### The calculated ionisation energy and electron affinity of a set of single layers that contain sulfur

Using PBE in GPAW 26.7.0, we calculated the ionisation energy and electron affinity of 11 single layers that contain sulfur, and the results are collected in the table below. The crystal structures had already been relaxed with PBEsol before these calculations were made.

| crystal | ionisation energy (eV) | electron affinity (eV) |
|---|---|---|
| Zr4Se3S5 | 5.835 | 5.272 |
| HgBiSeS2 | 5.024 | 4.234 |
| TaReS4 | 5.627 | 4.314 |
| WS2 | 5.695 | 3.751 |
| HfS3 | 5.885 | 4.823 |
| PtSeS | 5.856 | 4.398 |
| ZrHfS6 | 5.909 | 4.848 |
| ZrS3 | 5.936 | 4.851 |
| HfSnS4 | 6.522 | 6.185 |
| WSeS | 5.337 | 3.622 |
| ZrSeS | 5.825 | 5.190 |

On the whole, crystals with a higher ionisation energy also have a larger electron affinity, though the rule is not strict. The comparison of HfS3 with ZrSeS goes against the trend. With 5.885 eV to 5.825 eV, HfS3 has the higher ionisation energy, but with 4.823 eV to 5.190 eV, its electron affinity is the smaller of the two.

A mean ionisation energy of 6.105 eV for the 3 crystals that contain hafnium compares with 5.642 eV for all the others. For ionisation energy, HfSnS4 sits at the upper end of the table with 6.522 eV and HgBiSeS2 at the lower end with 5.024 eV.